Table of distance to the site's neighbours and change in volume per atom for point defects in crystals that contain gallium

The table lists the distance to the site's neighbours and change in volume per atom of 6 point defects in crystals that contain gallium. All values were calculated with PBEsol in VASP.

| crystal | crystal structure | defect | mean distance to neighbours (Å) | change in volume (%) |
|---|---|---|---|---|
| Ga3In2SbAs4 | R3m | 25% Cd | 2.623 | −0.6 |
| GaInP2 | Cm | 12.5% Sn | 2.552 | 0.7 |
| GaInSb2 | P3m1 | 11.1% Pb | 2.952 | 1.9 |
| GaInN2 | R3m | Zn-doped, cell of 28 atoms | 2.006 | −2.2 |
| Ga3In2As4P | I-4m2 | 12.5% Se | 2.637 | 1.8 |
| GaInAsP | P3m1 | Pb-doped, cell of 32 atoms | 2.681 | 1.2 |

In this table, the distance to the site's neighbours of GaInSb2 with 11.1% Pb is the largest, at 2.952 Å. That of Zn-doped GaInN2 is the smallest, at 2.006 Å. There is a trend between the change in volume per atom and the distance to the site's neighbours. Crystals with a larger change in volume per atom mostly show a larger distance to the site's neighbours. GaInP2 with 12.5% Sn and Ga3In2SbAs4 with 25% Cd break the pattern. The change in volume per atom is 0.7 % for GaInP2 with 12.5% Sn and −0.6 % for Ga3In2SbAs4 with 25% Cd. The distance to the site's neighbours is 2.552 Å for GaInP2 with 12.5% Sn and 2.623 Å for Ga3In2SbAs4 with 25% Cd, so that of GaInP2 with 12.5% Sn is smaller.